**Calculated maximum atomic spin moment and gap between filled and empty levels of point defects in crystals that contain oxygen**

For 8 point defects in crystals that contain oxygen, the maximum atomic spin moment and gap between filled and empty levels were computed with PW91 using VASP, and the results are given in the table. For the relaxation of the structures, which was done first, r2SCAN was used.

\begin{tabular}{lrrrr}
\hline
crystal & crystal structure & defect & max. spin moment of an atom (μB) & gap between filled and empty levels (eV) \\
\hline
CaZnC2O6 & R-3 & Ga-doped, cell of 40 atoms & 0.14 & 0.000 \\
Na3ClO & Pm-3m & S-doped, cell of 40 atoms & 0.12 & 0.000 \\
Si3GeO8 & C2 & Al-doped, cell of 48 atoms & 0.17 & 0.000 \\
LaInCu2O4 & C2/m & Hg-doped, cell of 32 atoms & 0.15 & 0.000 \\
LiTaO3 & R3c & Hg-doped, cell of 70 atoms & 0.40 & 0.251 \\
GaCuW2O8 & P2 & 12.5\% N & 0.55 & 0.267 \\
Na2SO4 & Fddd & N-doped, cell of 28 atoms & 0.50 & 0.591 \\
MgO & rock salt & F interstitial, cell of 55 atoms & 0.56 & 1.093 \\
\hline
\end{tabular}

As a rule, though with some exceptions, the gap between filled and empty levels is larger for crystals whose maximum atomic spin moment is larger. Compared with N-doped Na2SO4, GaCuW2O8 with 12.5% N has a larger maximum atomic spin moment (0.55 μB versus 0.50 μB) but a smaller gap between filled and empty levels (0.267 eV versus 0.591 eV), contrary to the general pattern. The gap between filled and empty levels of GaCuW2O8 with 12.5% N is 0.267 eV, that of the F interstitial in MgO is 1.093 eV, even though their maximum atomic spin moment is nearly identical (0.55 μB and 0.56 μB).